Here we collect 7 crystals of space group R3 together with their effective electron mass and minimum direct gap. Every value was calculated with LDA, using CP2K 2026.2. We did not relax the structures with the same method: that step had already been done with PBEsol.

| crystal | electron mass (mₑ) | minimum direct gap (eV) |
|---|---|---|
| Sc2AlInS6 | 0.6 | 1.33 |
| Al3GaO6 | 0.4 | 4.77 |
| Sc3InO6 | 0.6 | 3.93 |
| GaIn3O6 | 0.2 | 1.40 |
| ZrTiZn2O6 | 0.9 | 2.74 |
| Y2AlGaO6 | 0.6 | 4.85 |
| YScGa2O6 | 0.4 | 3.51 |

The minimum direct gap is largest for Y2AlGaO6, at 4.85 eV, and smallest for Sc2AlInS6, at 1.33 eV. We find no clear connection between the minimum direct gap and the effective electron mass of these crystals. Averaged over the 3 crystals that contain indium, the minimum direct gap is 2.22 eV, compared with 3.97 eV for the remaining crystals.